Crystals of three elements, with calculated formation energy, elastic constant C11 and elastic constant C33

Values of formation energy, elastic constant C11 and elastic constant C33 for 10 crystals of three elements. They were calculated in SevenNet with SevenNet-l3i5.

```
crystal   structure  formation energy (eV/atom)  C11 (GPa)  C33 (GPa)
LuAl3O6          R3                      -3.118     362.24      303.7
NiIrGe     P6_3/mmc                      -0.211     327.80      328.1
Lu3GaO6         R-3                      -3.226     274.30      212.6
CdGeN2          R3m                       0.295     176.38      281.4
Mg2Cu3Au       R-3m                      -0.230     141.00      137.3
Al5In2P7      I-4m2                      -0.520     133.50      107.7
CoNi3Ge8     P4/mmm                      -0.199     123.86      117.3
Al2SbAs       P-4m2                      -0.302      88.63       87.2
In2BiSe4     P4/nnc                      -0.481      29.09       54.5
RbAgBr2       P-3m1                      -1.073      25.88       38.9
```

There is no clear link between elastic constant C33 and formation energy here. The highest formation energy is that of CdGeN2, at 0.295 eV/atom. The lowest formation energy is that of Lu3GaO6, at -3.226 eV/atom.